The values in the table are not measured but calculated: density and formation energy for 10 crystals that contain indium, obtained with r2SCAN in the unnamed plane-wave code.

```
crystal              density (g/cm³)  formation energy (eV/atom)
YSc2In3N6 (Imm2)               6.671                      -0.975
Al2Ga3InN6 (P3m1)              5.460                      -0.824
Al2In2PN3 (Cm)                 4.901                      -0.572
LiIn2CuTe4 (I-4)               5.312                      -0.570
BeInN (Cmce)                   5.701                      -0.466
In4CdSb4S (R3m)                5.423                      -0.320
In2SbAs (I-42m)                5.577                      -0.301
In8Ge2Sb4SeS (Amm2)            5.390                      -0.266
Hf2In5 (P4/mbm)                9.510                      -0.251
Ga2In4Sb5N (P3m1)              5.700                      -0.035
```

In this table, the formation energy and the density show no clear relation. Of the crystals in the table, 4 contain antimony. Their mean formation energy is -0.231 eV/atom, compared with -0.610 eV/atom for all the others.